**Computed outward shift of the neighbours and defect formation energy for a set of point defects in crystals that contain aluminium**

We begin with a table of 7 point defects in crystals that contain aluminium and their outward shift of the neighbours and defect formation energy. The values come from calculations with PBEsol, carried out in VASP 6.6.1.

```
crystal     crystal structure                                                       defect  mean outward shift of neighbours (Å)  defect formation energy (eV)
Al4Ga3InN8                 Pm                   Al vacancy (site 1 of 4), cell of 31 atoms                                   0.2                           9.0
ZnAl4CdO8                  Cm                    O vacancy (site 2 of 8), cell of 27 atoms                                   0.3                           5.8
Sc2Al3InN6                 Cm            In-on-Al antisite (site 2 of 3), cell of 36 atoms                                   0.1                           3.5
InAlSb2                 P-4m2                          In-on-Sb antisite, cell of 32 atoms                                   0.0                           1.7
Al4CuRu                  R-3m                          Al-on-Ru antisite, cell of 24 atoms                                   0.1                           1.4
Be2AlGaIr4               R-3m                          Be-on-Ga antisite, cell of 32 atoms                                  −0.1                           0.1
Al2GaSbAs2               P3m1  Ga-on-Al antisite (next to 1 As and 3 Sb), cell of 24 atoms                                   0.0                           0.0
```

The outward shift of the neighbours of the O vacancy in ZnAl4CdO8, 0.3 Å, is the largest in the table, while that of the Be-on-Ga antisite in Be2AlGaIr4, −0.1 Å, is the smallest. Crystals with a larger outward shift of the neighbours tend to have a higher defect formation energy as well. We should not read too much into this tendency. For the O vacancy in ZnAl4CdO8 the outward shift of the neighbours is 0.3 Å and for the Al vacancy in Al4Ga3InN8 it is 0.2 Å, so the O vacancy in ZnAl4CdO8 has the larger outward shift of the neighbours. Its defect formation energy, however, is lower, at 5.8 eV against 9.0 eV.

All defects here carry no charge. Their energies are given for atoms exchanged with the pure elements.